Values of mean nearest-neighbour distance, shear modulus and band gap for a set of crystals of space group Imma

We look at 13 crystals of space group Imma in this table. The columns hold the mean nearest-neighbour distance, shear modulus and band gap. Every value was calculated with VASP using PBEsol.

```
crystal,mean nearest-neighbour distance (Å),shear modulus (GPa),band gap (eV)
WSnTe4,2.754,14.3,0.000
K2Mg2SbAs,3.011,16.3,1.226
Ca3SiS,2.745,17.3,0.596
SnSO,2.255,37.6,0.809
BaPbO3,2.278,40.1,0.246
SrPbO3,2.234,45.0,0.503
Si2C,1.817,65.9,0.000
MgGaInO4,2.024,67.1,2.189
LaGaO3,2.055,71.8,3.457
ScAlO3,1.915,90.3,3.496
YAlO3,1.955,104.2,4.341
AlInO3,1.940,105.4,1.810
MgAl2O4,1.847,119.4,4.647
```

Which crystal has the highest shear modulus? It is MgAl2O4, at 119.4 GPa. The lowest belongs to WSnTe4, at 14.3 GPa. A rough rule holds in this set. A larger mean nearest-neighbour distance tends to come with a lower shear modulus. Treat it as a tendency only. The trend does not hold for every pair. Compare YAlO3 with Si2C. The mean nearest-neighbour distance of YAlO3 is 1.955 Å, that of Si2C is 1.817 Å. But the shear modulus of YAlO3 is higher, at 104.2 GPa against 65.9 GPa. Look at the 4 crystals that contain aluminium. On average their shear modulus is 104.8 GPa. For all the others it is 41.7 GPa.